The table below gives the calculated lattice parameter c, lattice parameter b and density of states near the Fermi level of 10 crystals of space group Cmmm that contain nitrogen, obtained with r2SCAN in the unnamed plane-wave code.

```
crystal  c (Å)  b (Å)  DOS within 0.2 eV of the Fermi level (states/eV per atom)
HfTi3N4  3.061  8.637                                                       0.42
Hf2TiN   3.128  9.165                                                       0.58
ZrTi3N4  3.067  8.665                                                       0.43
Ti3NbN4  3.024  8.550                                                       0.42
Zr3MoN4  3.220  9.047                                                       0.26
Zr3HfN4  3.231  9.146                                                       0.33
Ti4CN3   3.005  8.521                                                       0.36
Y3HfN4   3.373  9.565                                                       0.14
Y3ZrN4   3.388  9.598                                                       0.14
Y3TiN4   3.340  9.417                                                       0.20
```

In most cases a crystal with a larger lattice parameter c has a lower density of states near the Fermi level. Compare Hf2TiN and Ti4CN3: 3.128 Å against 3.005 Å for the lattice parameter c, but 0.58 states/eV per atom against 0.36 states/eV per atom for the density of states near the Fermi level, so the density of states near the Fermi level of Hf2TiN is higher despite its larger lattice parameter c.